We take 16 films that contain platinum and compare their density of states near the Fermi level and work function, calculated with PBE using GPAW 26.7.0. The atoms sit where a prior PBEsol relaxation put them.

| crystal | crystal structure | film | DOS within 0.2 eV of the Fermi level (states/eV per atom) | work function (eV) |
|---|---|---|---|---|
| YPt(010) | Pnma | 6.7 Å | 0.55 | 3.68 |
| Fe3Pt(111) | – | 11 Å, Fe at the surface | 1.23 | 4.95 |
| CuPtSn2(010) | Pnnm | 3.5 Å | 0.39 | 4.27 |
| PtSb2(11-20) | P-3m1 | 5.9 Å | 0.55 | 4.75 |
| ZnAlPt6(111) | – | 9 Å, Al at the surface | 0.84 | 5.18 |
| Pt2Si(100) | I4/mmm | 9.8 Å | 0.42 | 5.17 |
| Pt2SiGe(010) | P2_1/m | 3.7 Å | 0.56 | 4.86 |
| Ti2Co3Pt(110) | – | 12 Å, Pt at the surface | 0.81 | 4.88 |
| Fe3Co5Pt2(110) | – | 10 Å, Pt at the surface | 0.91 | 5.42 |
| PtGe(010) | – | 7 Å, Pt at the surface | 0.42 | 4.75 |
| Cu2Pt(100) | I4/mmm | 4.1 Å | 0.71 | 4.88 |
| PtSn4(110) | Ccce | 5.6 Å | 0.40 | 4.29 |
| Al3CuPt(11-20) | P3m1 | 8.4 Å | 0.29 | 4.64 |
| FePt(101) | P4/mmm | 8.7 Å | 0.90 | 5.00 |
| PtIrSiGe(010) | Pmc2_1 | 12.2 Å | 0.21 | 4.87 |
| TaPtSi2(100) | Pmn2_1 | 5.2 Å | 0.53 | 4.70 |

Sort by density of states near the Fermi level and the work function mostly climbs along, though a few crystals step out of line. YPt(010) breaks this: its density of states near the Fermi level is higher than that of PtIrSiGe(010), 0.55 states/eV per atom against 0.21 states/eV per atom, yet its work function is smaller, 3.68 eV against 4.87 eV. Compare Pt2SiGe(010) with Pt2Si(100) as well. The density of states near the Fermi level is higher for Pt2SiGe(010), 0.56 states/eV per atom against 0.42 states/eV per atom, yet the work function of Pt2SiGe(010) is smaller: 4.86 eV against 5.17 eV for Pt2Si(100). The largest work function belongs to Fe3Co5Pt2(110), at 5.42 eV, and the smallest work function to YPt(010), at 3.68 eV.